We calculated the outward shift of the neighbours and maximum shift of a host atom of 15 manganese vacancies in crystals that contain oxygen. The method was PET-OMat-S, and the program was UPET 0.3.1. The results are in the table.

```
crystal     crystal structure                        defect  mean outward shift of neighbours (Å)  max. shift of a host atom (Å)
MnCO3                    R-3c  Mn vacancy, cell of 39 atoms                                  0.23                           0.31
MnGeO3                    R3c  Mn vacancy, cell of 39 atoms                                  0.07                           0.27
MnHgO3       cubic perovskite  Mn vacancy, cell of 39 atoms                                  0.08                           0.29
Y2Mn2O7                 Fd-3m  Mn vacancy, cell of 43 atoms                                  0.18                           0.22
TiMnO3                    R-3  Mn vacancy, cell of 39 atoms                                  0.14                           0.29
Li2Mn3CdO8               R-3m  Mn vacancy, cell of 27 atoms                                  0.27                           0.36
MgMnO2                   C2/m  Mn vacancy, cell of 31 atoms                                  0.15                           0.28
Mn2In2O7                Fd-3m  Mn vacancy, cell of 43 atoms                                  0.19                           0.31
ZrMnO3                    R3c  Mn vacancy, cell of 39 atoms                                  0.18                           0.29
MnAl2O4                spinel  Mn vacancy, cell of 55 atoms                                  0.06                           0.06
Ti2MnSnO6                  R3  Mn vacancy, cell of 39 atoms                                  0.19                           0.45
MnSO4                    Cmcm  Mn vacancy, cell of 35 atoms                                  0.31                           0.40
Mn2NiO3                 P-3m1  Mn vacancy, cell of 47 atoms                                  0.16                           0.31
Sr2MnO4                I4/mmm  Mn vacancy, cell of 27 atoms                                  0.14                           0.30
Ba2MnO3                  C2/c  Mn vacancy, cell of 23 atoms                                  0.30                           0.61
```

The outward shift of the neighbours ranged from 0.06 Å for the Mn vacancy in MnAl2O4 to 0.31 Å for the Mn vacancy in MnSO4. A larger outward shift of the neighbours generally went with a larger maximum shift of a host atom. This was a tendency, not a strict rule. The tendency failed for the Mn vacancy in Y2Mn2O7 and the Mn vacancy in MnHgO3. The Mn vacancy in Y2Mn2O7 had a larger outward shift of the neighbours (0.18 Å against 0.08 Å). But its maximum shift of a host atom of 0.22 Å was smaller than the 0.29 Å of the Mn vacancy in MnHgO3.